### On the effective electron mass and minimum direct gap of crystals of space group P4/mmm

The following table gives the calculated effective electron mass and minimum direct gap of 9 crystals of space group P4/mmm. The calculations were carried out with SCAN in VASP 6.6.1. The geometries had been obtained in advance by relaxation with r2SCAN.

```
crystal     electron mass (mₑ)  minimum direct gap (eV)
Sr3Hf2TiO9               0.735                      2.6
Ba2HfTiO6                0.702                      2.8
Ba2ZrTiO6                0.663                      2.8
BaSrTi2O6                0.622                      2.4
Sr3ZrHf2O9               0.529                      4.3
Ba3Zr2HfO9               0.519                      4.0
LaYAl2O6                 0.508                      4.1
BaSrHf2O6                0.482                      4.4
Ba2TiSnO6                0.392                      3.3
```

The minimum direct gap and the effective electron mass are broadly related in the opposite sense, a larger minimum direct gap usually going with a smaller effective electron mass. Comparison of Sr3ZrHf2O9 with Ba2TiSnO6 shows a departure from this pattern. The minimum direct gap of Sr3ZrHf2O9 is larger (4.3 eV compared with 3.3 eV), whereas its effective electron mass is larger (0.529 mₑ compared with 0.392 mₑ). The 5 crystals that contain titanium have a mean minimum direct gap of 2.8 eV, while the mean for the remaining crystals is 4.2 eV.